The net spin moments per atom of crystals of space group C2/m, calculated

For 14 crystals of space group C2/m, the table shows net spin moments per atom. These are results of PBEsol calculations run in FLEUR. Unlike the other columns, mean atomic mass follows from the formula alone.

| crystal | mean atomic mass (u) | net moment per atom (μB) |
|---|---|---|
| MnBi2Se4 | 112.7 | 0.71 |
| Ni2PdPt | 104.7 | 0.51 |
| HfRuPb2O6 | 79.0 | 0.20 |
| Hf4Cr3N7 | 69.1 | 0.50 |
| Co4Ru | 67.4 | 0.99 |
| Zn4Fe3 | 61.3 | 0.91 |
| Co4Ni | 58.9 | 1.41 |
| Fe3Ni2 | 57.0 | 1.74 |
| Fe3Ni | 56.6 | 1.87 |
| Mn3Fe4Ni | 55.9 | 1.61 |
| TiFe2 | 53.2 | 0.00 |
| Zr4Cr3N7 | 44.2 | 0.51 |
| Ti4Cr3N7 | 31.8 | 0.41 |
| Ti3VO8 | 26.9 | 0.08 |

There is no clear relation between the net spin moment per atom and the mean atomic mass in this table. The net spin moment per atom ranges from 0.00 μB for TiFe2 to 1.87 μB for Fe3Ni.